Band gap, effective electron mass and effective hole mass of crystals of space group P3m1

The table below gives band gap, effective electron mass and effective hole mass for 13 crystals of space group P3m1. All values were obtained from WC calculations carried out in FLEUR MaX-R8.1. The geometries were taken from a preceding relaxation with PBEsol.

```
crystal,band gap (eV),electron mass (mₑ),hole mass (mₑ)
YAl2GaN4,1.839,0.23,0.85
LuYO3,4.180,0.79,0.89
LuScO3,3.533,0.98,0.85
CaHfS3,1.101,0.85,0.57
SrHfS3,1.256,0.78,0.64
SiSnC2,0.963,0.33,0.46
MgZn2SeS2,1.697,0.16,0.34
BaHfS3,1.434,0.80,0.86
Si3PbC4,0.429,0.34,0.59
LaLuO3,4.014,1.13,1.15
AlBN2,4.090,0.49,0.83
Al3As2P,1.246,0.31,0.27
CaZnSe2,1.259,0.14,0.64
```

Crystals with a larger effective hole mass tend to have a larger band gap as well, although the trend is not strict. An example that departs from the trend is SrHfS3. Its effective hole mass of 0.64 mₑ lies above the 0.34 mₑ of MgZn2SeS2, yet its band gap is smaller: 1.256 eV against 1.697 eV. A further exception is found for BaHfS3 and AlBN2: BaHfS3 has the larger effective hole mass (0.86 mₑ against 0.83 mₑ), yet its band gap of 1.434 eV is smaller than the value of 4.090 eV for AlBN2. A similar effective hole mass does not imply a similar band gap, as LuScO3 and BaHfS3 show: 0.85 mₑ and 0.86 mₑ in effective hole mass, but 3.533 eV and 1.434 eV in band gap. Averaged over the 3 crystals that contain lutetium, the effective hole mass is 0.96 mₑ. For the remaining crystals, the average is 0.60 mₑ. Band gaps calculated with WC are usually smaller than measured ones.